Here are 9 point defects in crystals that contain palladium, each with its change in volume per atom, density of states near the Fermi level and substitution energy as calculated using r2SCAN in VASP.

```json
[
  {"crystal": "PdIrGe", "crystal structure": "P4/nmm", "defect": "Al-doped, cell of 24 atoms", "change in volume (%)": 0.0, "DOS within 0.4 eV of the Fermi level (states/eV per atom)": 0.624, "substitution energy (eV)": -0.58},
  {"crystal": "Pd2As", "crystal structure": "P-62m", "defect": "Si-doped, cell of 27 atoms", "change in volume (%)": -0.6, "DOS within 0.4 eV of the Fermi level (states/eV per atom)": 0.462, "substitution energy (eV)": -0.87},
  {"crystal": "Pd", "crystal structure": "fcc", "defect": "Cu-doped, cell of 27 atoms", "change in volume (%)": -0.7, "DOS within 0.4 eV of the Fermi level (states/eV per atom)": 1.659, "substitution energy (eV)": -0.30},
  {"crystal": "CaPd2Si2", "crystal structure": "I4/mmm", "defect": "As-doped, cell of 25 atoms", "change in volume (%)": 0.9, "DOS within 0.4 eV of the Fermi level (states/eV per atom)": 0.472, "substitution energy (eV)": -0.20},
  {"crystal": "PdPtTe2Se2", "crystal structure": "Pm", "defect": "I-doped, cell of 24 atoms", "change in volume (%)": 1.5, "DOS within 0.4 eV of the Fermi level (states/eV per atom)": 0.337, "substitution energy (eV)": 0.39},
  {"crystal": "PdAs2", "crystal structure": "Pa-3", "defect": "Se-doped, cell of 24 atoms", "change in volume (%)": 0.6, "DOS within 0.4 eV of the Fermi level (states/eV per atom)": 0.231, "substitution energy (eV)": -0.07},
  {"crystal": "PdSi", "crystal structure": "P2_13", "defect": "Sn-doped, cell of 32 atoms", "change in volume (%)": 2.3, "DOS within 0.4 eV of the Fermi level (states/eV per atom)": 0.355, "substitution energy (eV)": 0.24},
  {"crystal": "PdTe", "crystal structure": "NiAs type", "defect": "S-doped, cell of 32 atoms", "change in volume (%)": -1.4, "DOS within 0.4 eV of the Fermi level (states/eV per atom)": 0.519, "substitution energy (eV)": 0.58},
  {"crystal": "SrPd2As2", "crystal structure": "I4/mmm", "defect": "Sn-doped, cell of 25 atoms", "change in volume (%)": 2.0, "DOS within 0.4 eV of the Fermi level (states/eV per atom)": 0.423, "substitution energy (eV)": 0.27}
]
```

As a loose trend, the change in volume per atom is smaller in those crystals whose density of states near the Fermi level is higher. The trend is not without exceptions. The density of states near the Fermi level of Sn-doped SrPd2As2 is higher than that of Se-doped PdAs2, 0.423 states/eV per atom compared with 0.231 states/eV per atom, but the change in volume per atom of Sn-doped SrPd2As2 is larger: 2.0 % against 0.6 %. For change in volume per atom, Sn-doped PdSi sits at the upper end of the table with 2.3 % and S-doped PdTe at the lower end with −1.4 %.